PBEsol calculations in VASP supply the mean nearest-neighbour distance and density for the 14 crystals of four elements of this table. No calculation is needed for the mean atomic mass, which the formula fixes.

| crystal | structure | mean nearest-neighbour distance (Å) | density (g/cm³) | mean atomic mass (u) |
|---|---|---|---|---|
| AlInBSb3 | Cc | 2.439 | 5.41 | 86 |
| Hf4AlGaC2 | P-6m2 | 2.423 | 10.77 | 104 |
| ZnAg2SnS4 | I-4 | 2.383 | 4.92 | 66 |
| Al2Ga5InSb8 | Cm | 2.660 | 5.25 | 93 |
| MgZn2CdTe4 | P3m1 | 2.676 | 5.24 | 97 |
| MgZn2HgO4 | Cm | 2.002 | 6.65 | 52 |
| GaSbTe2S | Pm | 2.575 | 5.63 | 96 |
| GaCdCuS3 | Cm | 2.313 | 4.66 | 57 |
| Ca4TiRuO8 | Cmmm | 2.013 | 4.21 | 31 |
| Y4SbAsS3 | P-6m2 | 2.756 | 4.74 | 72 |
| Hg4Te2SeS | Pm | 2.647 | 7.90 | 146 |
| Li3Fe3PdO8 | R-3m | 2.029 | 4.82 | 28 |
| ZrTaSiGe | Pmmm | 2.666 | 9.11 | 93 |
| Zr2Hf2CN3 | C2/m | 2.260 | 10.44 | 74 |

At 2.756 Å, the mean nearest-neighbour distance of Y4SbAsS3 is the largest in the table. That of MgZn2HgO4, at 2.002 Å, is the smallest. As a rule, the mean nearest-neighbour distance is larger where the mean atomic mass is higher, with some exceptions. Compared with Y4SbAsS3, Hf4AlGaC2 has the higher mean atomic mass (104 u against 72 u) and still the smaller mean nearest-neighbour distance (2.423 Å against 2.756 Å).